## Maximum gap near the Fermi level and change in volume per atom in point defects in crystals that contain zirconium

The table lists the maximum gap near the Fermi level and change in volume per atom of 14 point defects in crystals that contain zirconium. All values were calculated with PBEsol in Quantum ESPRESSO.

| crystal | crystal structure | defect | max. gap near the Fermi level (eV) | change in volume (%) |
|---|---|---|---|---|
| ZrGeO4 | I4_1/a | 25% Si | 3.96 | -1.44 |
| ZrO2 | I4_1/amd | Nb-doped, cell of 30 atoms | 3.50 | -0.79 |
| Zr3HfO8 | Pmm2 | Nb-doped, cell of 24 atoms | 3.40 | -0.61 |
| Li4ZrTiO6 | C2 | 25% Mg | 3.37 | 1.58 |
| ZrHfTi2O8 | Pm | Nb-doped, cell of 24 atoms | 3.35 | 1.72 |
| Sr2ZrTiO6 | I4/m | Cl-doped, cell of 30 atoms | 2.77 | 3.83 |
| ZrTiO4 | I-4m2 | Nb-doped, −1% biaxial strain in the (001) plane, cell of 30 atoms | 2.75 | 1.05 |
| Li2ZrWO6 | R3 | V-doped, cell of 40 atoms | 2.63 | -0.76 |
| ZrTi2Pb3O9 | Pm | In-doped, cell of 30 atoms | 2.35 | 3.76 |
| Cs2ZrI6 | Fm-3m | 25% Ba | 1.86 | -0.84 |
| BaZrO3 | cubic perovskite | 16.7% N | 1.75 | 2.02 |
| Zr3Ge3N8 | R-3m | 16.7% Nb | 1.17 | -0.58 |
| Zr2SN2 | C2/m | As-doped, +2.4% biaxial strain in the (11-20) plane, cell of 35 atoms | 0.41 | 0.13 |
| ZrSiC2 | R3m | 25% Sb | 0.34 | 0.21 |

The smallest maximum gap near the Fermi level belongs to ZrSiC2 with 25% Sb (0.34 eV). The largest belongs to ZrGeO4 with 25% Si (3.96 eV). The change in volume per atom and the maximum gap near the Fermi level appear unrelated in this table. The mean maximum gap near the Fermi level is 2.98 eV for the 10 crystals that contain oxygen. It is 0.95 eV for the remaining ones.